This table summarizes basal-plane Drude plasma energy and phonon-limited resistivity at 300 K of 12 crystals that contain tin, as computed at the PBEsol level with the unnamed plane-wave code.

\begin{tabular}{lrr}
\hline
crystal & basal-plane Drude plasma energy (eV) & resistivity from phonons at 300 K (μΩ cm) \\
\hline
Ag2AuSn (P-6m2) & 8.654 & 9 \\
InCu2Sn (P-6m2) & 8.335 & 6 \\
CuAuSn2 (P-3m1) & 8.217 & 8 \\
Cu3Sn (I4/mmm) & 7.789 & 6 \\
CuPdSn2 (P-3m1) & 7.761 & 9 \\
AuSn2 (R-3m) & 7.681 & 16 \\
CuAg2Sn (I-4m2) & 7.061 & 9 \\
AuPdSn4 (P4/mmm) & 6.686 & 16 \\
InAuPd2Sn (P3m1) & 6.668 & 17 \\
NiAuPdSn (P3m1) & 4.999 & 16 \\
CaGe2Sn2 (P-3m1) & 4.753 & 33 \\
SrMg2InSn (I4mm) & 4.566 & 15 \\
\hline
\end{tabular}

In general, basal-plane Drude plasma energy falls as phonon-limited resistivity at 300 K rises in this set. For Ag2AuSn and Cu3Sn, the trend is reversed: 9 μΩ cm against 6 μΩ cm in phonon-limited resistivity at 300 K, but 8.654 eV against 7.789 eV in basal-plane Drude plasma energy, so the basal-plane Drude plasma energy of Ag2AuSn is higher. Crystals that contain copper (5 in total) have a mean basal-plane Drude plasma energy of 7.833 eV, against 6.287 eV for the others.

Whether each of these crystals can be synthesised is not settled by such calculations. Some of them exist only on paper.